The table below lists the work function and density of states near the Fermi level of 8 films that contain tellurium, all calculated with LDA in CP2K 2026.2. These calculations start from structures relaxed with PBEsol, not with the method used for the properties themselves.

```
crystal          crystal structure   film  work function (eV)  DOS within 0.2 eV of the Fermi level (states/eV per atom)
Tl2SnPbTe4(100)               C2/m  7.4 Å                4.59                                                       0.74
Cr2SbTe(11-20)               P-6m2  8.0 Å                4.53                                                       0.57
ZnCrTe2(11-20)                R-3m  5.9 Å                4.48                                                       0.50
Sb2Te3(100)                   Immm  8.6 Å                4.69                                                       0.49
GeSb2Te4(10-11)               R-3m  7.3 Å                4.80                                                       0.48
CrTe(10-10)              NiAs type  7.0 Å                4.60                                                       0.46
CdPbTe2(11-20)                R-3m  6.6 Å                4.81                                                       0.29
Ag2Te(010)                  P2_1/c  8.8 Å                4.91                                                       0.10
```

- On the whole, the density of states near the Fermi level is lower where the work function is larger.
- Tl2SnPbTe4(100) and ZnCrTe2(11-20) show that the rule can fail. The work function is larger for Tl2SnPbTe4(100) (4.59 eV) than for ZnCrTe2(11-20) (4.48 eV), whereas the density of states near the Fermi level is higher for Tl2SnPbTe4(100) (0.74 states/eV per atom) than for ZnCrTe2(11-20) (0.50 states/eV per atom).
- The largest work function in the table belongs to Ag2Te(010) (4.91 eV), the smallest to ZnCrTe2(11-20) (4.48 eV).
- In work function, Tl2SnPbTe4(100) and CrTe(10-10) hardly differ (4.59 eV against 4.60 eV). In density of states near the Fermi level, however, they are well apart, at 0.74 states/eV per atom and 0.46 states/eV per atom.